## Table of layer spacing, band gap and mean nearest-neighbour distance: sheets that contain antimony

I used VASP with PBE+D3(BJ) to calculate the layer spacing, band gap and mean nearest-neighbour distance of the 11 sheets that contain antimony in this table.

```
crystal,form,layer spacing (Å),band gap (eV),mean nearest-neighbour distance (Å)
Cd2SbPS6,2 layers,6.5818,1.29,2.3014
SbAsTe2S,2 layers,9.5264,0.64,2.8278
BiSbTe2S,"parallel, Te over Sb",10.0205,0.58,2.9608
SbAsTeSe2,"turned 180°, Se over Te",9.5772,0.45,2.7732
Bi2Sb2TeSe4S,2 layers,9.6185,0.34,2.8297
Sb4Te5Se,3 layers,9.9515,0.24,2.9981
InBiSb4Te9,2 layers,10.0112,0.23,3.0043
InSbTe3,2 layers,9.9498,0.00,2.9656
TiZnSb2,4 layers,6.5976,0.00,2.6506
Bi2Sb2As3Br3,2 layers,9.5612,0.00,2.7153
Al2SbAs,3 layers,5.5969,0.00,2.6098
```

As a rule in this table, a larger mean nearest-neighbour distance goes together with a larger layer spacing. I note Sb4Te5Se against BiSbTe2S as an exception: the mean nearest-neighbour distance is 2.9981 Å vs. 2.9608 Å, so the mean nearest-neighbour distance of Sb4Te5Se is larger, while its layer spacing, 9.9515 Å, is smaller than the 10.0205 Å I get for BiSbTe2S. Averaged over the 7 crystals that contain tellurium, the layer spacing is 9.8079 Å. For the rest it is 7.0844 Å. BiSbTe2S has the largest layer spacing in the table, 10.0205 Å, and Al2SbAs has the smallest layer spacing, 5.5969 Å.